Formation energy, transverse speed of sound, longitudinal speed of sound and volume per atom of crystals that contain lithium

We calculated the formation energy, transverse speed of sound, longitudinal speed of sound and volume per atom of 15 crystals that contain lithium with PET-MAD-S 1.6. The calculations were run in UPET. The results are in the table.

| crystal | structure | formation energy (eV/atom) | transverse speed of sound (km/s) | longitudinal speed of sound (km/s) | volume per atom (Å³) |
|---|---|---|---|---|---|
| LiAgPdH2 | Cmcm | -0.1897 | 1.8 | 3.660 | 10.78 |
| LiAl | Fd-3m | -0.1898 | 4.6 | 7.389 | 15.89 |
| Li4Mg8GaAg3 | Pm-3m | -0.2098 | 3.0 | 4.993 | 18.05 |
| Li2Ag3Au3 | P-3m1 | -0.2469 | 1.4 | 3.128 | 16.55 |
| Li3AgB4C4 | P2/m | -0.2635 | 4.2 | 8.045 | 8.35 |
| LiCuHgPbTe4 | I-4 | -0.3526 | 1.2 | 2.712 | 32.54 |
| RbLi2Au3 | P-3m1 | -0.3836 | 1.3 | 2.405 | 23.27 |
| Li2SeC2SN2 | Pm | -0.4061 | 1.8 | 3.689 | 21.89 |
| Li3TlSe3 | Pm-3m | -0.8338 | 2.2 | 3.825 | 24.50 |
| Ca2Li2SbAs | Pmm2 | -1.0116 | 2.7 | 4.665 | 23.47 |
| LiAgCl2 | Pmmn | -1.3530 | 1.9 | 3.812 | 19.40 |
| Li4Br3Cl | Pm-3m | -1.8887 | 2.4 | 4.136 | 19.54 |
| NaLi5Br2Cl4 | C2/m | -1.9914 | 2.6 | 4.556 | 19.00 |
| Na3Li3Br2Cl4 | C2/m | -1.9975 | 2.5 | 4.334 | 20.83 |
| Li2PbF6 | P321 | -2.6139 | 2.0 | 3.644 | 11.85 |

Crystals with a higher longitudinal speed of sound mostly have a higher transverse speed of sound as well. This is a trend, not a strict rule. Li2SeC2SN2 does not fit the trend when compared with Li2PbF6. It has the higher longitudinal speed of sound of the two (3.689 km/s and 3.644 km/s). However, its transverse speed of sound is lower (1.8 km/s and 2.0 km/s). The highest transverse speed of sound belongs to LiAl, with 4.6 km/s. The lowest transverse speed of sound belongs to LiCuHgPbTe4, with 1.2 km/s.